Below are 11 point defects in crystals that contain germanium with their change in volume per atom and distance to the site's neighbours. The values come from PBEsol calculations run in the unnamed plane-wave code.

```
crystal,crystal structure,defect,change in volume (%),mean distance to neighbours (Å)
Ti5Ge3N,P6_3/mcm,"C-doped, cell of 36 atoms",0.4,2.1402
Ge2N2O,Cmc2_1,6.25% P,1.4,2.2605
ZnGeP2,I-42d,"Si-doped, cell of 32 atoms",0.4,2.3729
Si15Ge,Cm,"P-doped, cell of 48 atoms",-0.4,2.3749
Si9Ge5,R3m,"Al-doped, cell of 42 atoms",0.2,2.4364
ZnCu2GeTe4,I-4,"12.5% Co, +0.8% biaxial strain in the (001) plane",-0.3,2.4563
GeS2,I-42d,"In-doped, cell of 48 atoms",-0.1,2.4581
SiGe3,P-4m2,"In-doped, cell of 64 atoms",0.9,2.5609
Si3Ge3Sn2,P3m1,25% In,-0.5,2.5874
Sc4Ge3,I-43d,16.7% Sn,3.1,2.9319
ThGeTe,I4/mmm,10% Sn,0.9,3.0832
```

The change in volume per atom and the distance to the site's neighbours show no clear relation in this table. Sc4Ge3 with 16.7% Sn has the largest change in volume per atom in the table, 3.1 %. The smallest change in volume per atom belongs to Si3Ge3Sn2 with 25% In, at -0.5 %.